In this example, 9 crystals that contain phosphorus are compared. Their density and mean nearest-neighbour distance were calculated with PET-OMat-S, using UPET. The column of mean atomic mass was not produced by the calculations. It is simply worked out from the formula.

| crystal | structure | density (g/cm³) | mean nearest-neighbour distance (Å) | mean atomic mass (u) |
|---|---|---|---|---|
| WP | I4_1md | 12.15 | 2.469 | 107.41 |
| Ga2In3As2P3 | Cm | 4.78 | 2.480 | 72.67 |
| Al2In2As3P | Amm2 | 4.38 | 2.498 | 67.42 |
| CaZn2AsP | P3m1 | 4.50 | 2.591 | 55.35 |
| NiAsP | Pca2_1 | 6.15 | 2.296 | 54.86 |
| RuP2 | Pnnm | 6.13 | 2.288 | 54.34 |
| AlGa7P8 | P3m1 | 3.79 | 2.383 | 47.68 |
| Ga2PN | Pmc2_1 | 4.82 | 2.095 | 46.11 |
| Al2PN | P3m1 | 2.69 | 2.037 | 24.74 |

As a rule, crystals with a higher mean atomic mass are seen to have a larger mean nearest-neighbour distance as well, although there are exceptions. Not all crystals follow the trend, as WP and CaZn2AsP show. The mean atomic mass is higher for WP (107.41 u versus 55.35 u), but the mean nearest-neighbour distance of WP, 2.469 Å, is smaller than that of CaZn2AsP, 2.591 Å. Of all crystals in the table, CaZn2AsP has the largest mean nearest-neighbour distance, 2.591 Å, while Al2PN has the smallest mean nearest-neighbour distance, 2.037 Å. These results do not indicate whether each crystal can be made. Some of the crystals have so far been described only on paper.